For 12 point defects in crystals that contain selenium, the change in volume per atom and distance to the site's neighbours were calculated with PBE+D3(BJ), using GPAW 26.7.0. The results are given in the table below.

| crystal | crystal structure | defect | change in volume (%) | mean distance to neighbours (Å) |
|---|---|---|---|---|
| Ga4SeS3 | P3m1 | C-doped, cell of 32 atoms | -2.432 | 1.98 |
| MoSeS | P-3m1 | 25% N, −3% biaxial strain in the (0001) plane | -3.853 | 2.04 |
| WSeS | P-3m1 | 25% P | -2.568 | 2.43 |
| NbWSe2S2 | P3m1 | V-doped, cell of 24 atoms | -0.196 | 2.44 |
| ZrSnSe2S2 | P3m1 | Nb-doped, cell of 24 atoms | -0.250 | 2.55 |
| HfSeS | P-3m1 | Zr-doped, cell of 24 atoms | -0.023 | 2.67 |
| NbSeS | P3m1 | 8.33% In | 2.027 | 2.69 |
| Hf4TeSe6S | Pm | Br-doped, cell of 24 atoms | 0.126 | 2.79 |
| GaInSe2 | R3m | 12.5% Sb | 1.223 | 2.80 |
| Ga6In2TeSe7 | P3m1 | 16.7% Sn | 1.275 | 2.85 |
| MoTeSe | Pmma | In-doped, cell of 24 atoms | 2.574 | 2.86 |
| InSe | P-6m2 | 6.25% Bi | 1.328 | 2.88 |

Of all crystals listed, InSe with 6.25% Bi has the largest distance to the site's neighbours (2.88 Å), while C-doped Ga4SeS3 has the smallest (1.98 Å). The table shows a tendency for the distance to the site's neighbours to be larger in crystals whose change in volume per atom is larger. One exception concerns NbSeS with 8.33% In and GaInSe2 with 12.5% Sb. The change in volume per atom is larger for NbSeS with 8.33% In (2.027 %) than for GaInSe2 with 12.5% Sb (1.223 %), while the distance to the site's neighbours of NbSeS with 8.33% In, at 2.69 Å, is smaller than that of GaInSe2 with 12.5% Sb, at 2.80 Å. Averaged over the 8 crystals that contain sulfur, the distance to the site's neighbours is 2.45 Å. For the remaining crystals the mean is 2.85 Å.